We calculated the volume per atom and basal-plane Drude plasma energy of 13 crystals with the hcp structure with PBE in Quantum ESPRESSO. The results are collected in the table below.

| crystal | volume per atom (Å³) | basal-plane Drude plasma energy (eV) |
|---|---|---|
| Sc | 24.57 | 3.08 |
| Y | 32.85 | 3.29 |
| Ti | 17.38 | 3.76 |
| Zr | 23.44 | 3.81 |
| Hf | 22.55 | 4.09 |
| Co | 10.89 | 6.24 |
| Tc | 14.42 | 7.49 |
| Mg | 22.88 | 7.61 |
| Cd | 22.70 | 7.65 |
| Pb | 31.68 | 8.22 |
| Ru | 13.74 | 8.32 |
| Ag | 17.86 | 8.86 |
| Sn | 27.76 | 9.68 |

Knowing the volume per atom of a crystal in this table does not tell us much about its basal-plane Drude plasma energy. Compare Hf and Cd. Their volumes per atom are close, 22.55 Å³ against 22.70 Å³. Their basal-plane Drude plasma energies are not: 4.09 eV against 7.65 eV. The basal-plane Drude plasma energy is highest for Sn, at 9.68 eV, and lowest for Sc, at 3.08 eV.

Volumes calculated with PBE are usually slightly larger than measured ones. The densities are therefore slightly too low.